Crystals that contain selenium: mean nearest-neighbour distance and minimum direct gap

Using VASP with r2SCAN, the mean nearest-neighbour distance and minimum direct gap were calculated for 9 crystals that contain selenium, and the results are collected in the table below. It should be kept in mind that these calculations cannot tell whether every one of these crystals can be made. Some of them exist only on paper.

\begin{tabular}{lrrr}
\hline
crystal & structure & mean nearest-neighbour distance (Å) & minimum direct gap (eV) \\
\hline
Tl2CdSe2O6 & R-3m & 1.983 & 3.498 \\
Mg3HgSe2S2 & Cm & 2.510 & 1.774 \\
BeCdSeS & P3m1 & 2.297 & 1.555 \\
Zn2Cd4Se3S3 & P3m1 & 2.485 & 1.229 \\
Na2TaNbSe6 & R3 & 2.510 & 1.040 \\
LuScAl2Se6 & P2\_1/c & 2.497 & 1.034 \\
Ge3Sn2Te4Se & R3m & 2.868 & 0.701 \\
Pb5Se3S2 & R-3m & 3.031 & 0.639 \\
PbSe2 & Pbcn & 2.615 & 0.482 \\
\hline
\end{tabular}

Among these crystals, the mean nearest-neighbour distance is largest for Pb5Se3S2 (3.031 Å) and smallest for Tl2CdSe2O6 (1.983 Å). On the whole, the minimum direct gap tends to be smaller where the mean nearest-neighbour distance is larger. An exception is Mg3HgSe2S2: its mean nearest-neighbour distance is larger than that of Zn2Cd4Se3S3 (2.510 Å against 2.485 Å), yet its minimum direct gap is larger (1.774 eV against 1.229 eV).